**Table: outward shift of the neighbours and density of states near the Fermi level for point defects in crystals that contain calcium**

The table lists 16 point defects in crystals that contain calcium. For each, the outward shift of the neighbours and density of states near the Fermi level come from PBEsol calculations run in the unnamed plane-wave code.

```
crystal        crystal structure                                                                  defect  mean outward shift of neighbours (Å)  DOS within 0.4 eV of the Fermi level (states/eV per atom)
Ca3La3Pb2                   R-3m                              Pb vacancy (site 2 of 2), cell of 31 atoms                                   0.1                                                      0.967
CaHg                        Cmmm     Ca vacancy, +1% biaxial strain in the (110) plane, cell of 31 atoms                                   0.0                                                      0.642
Ca6SiBiN2                  Fm-3m                                            Ca vacancy, cell of 39 atoms                                   0.1                                                      0.603
CaMg14Nb                   P-6m2                   Mg vacancy (next to 2 Ca and 10 Mg), cell of 47 atoms                                   0.0                                                      0.587
CaZrCo4Si4                  C2/m                              Co vacancy (site 1 of 2), cell of 29 atoms                                  -0.2                                                      0.582
CaFeSO                    P6_3mc                                             S vacancy, cell of 31 atoms                                  -0.6                                                      0.508
CaAl2Ni3                  P6/mmm                                            Ni vacancy, cell of 35 atoms                                   0.0                                                      0.471
Ca3InO                     Pm-3m                                            In vacancy, cell of 34 atoms                                   0.1                                                      0.467
Ca2In8Ag                  P4/mmm                              In vacancy (site 1 of 3), cell of 32 atoms                                   0.0                                                      0.419
Ca2Al7Cu                    P4mm                   Ca vacancy (next to 12 Al and 4 Cu), cell of 39 atoms                                   0.0                                                      0.305
CaSb2                       Cmcm                                            Ca vacancy, cell of 23 atoms                                  -0.1                                                      0.300
Ba2CaNb4PbO12             I4/mmm                                     Pb-on-Ba antisite, cell of 40 atoms                                   0.0                                                      0.295
CaMgSi2Ge2                   R3m                       Ge-on-Si antisite (site 1 of 2), cell of 24 atoms                                   0.0                                                      0.221
CaCuO2                    P4/mmm                                            Cu vacancy, cell of 31 atoms                                   0.1                                                      0.213
CaB3C3                       R3m                                             B vacancy, cell of 27 atoms                                   0.0                                                      0.196
CaSi2                       R-3m  Ca vacancy, −1.2% biaxial strain in the (0001) plane, cell of 47 atoms                                   0.0                                                      0.190
```

Across these crystals, the outward shift of the neighbours says little about the density of states near the Fermi level. The Pb vacancy in Ca3La3Pb2 has the highest density of states near the Fermi level in the table (0.967 states/eV per atom). The lowest density of states near the Fermi level belongs to the Ca vacancy in CaSi2 (0.190 states/eV per atom).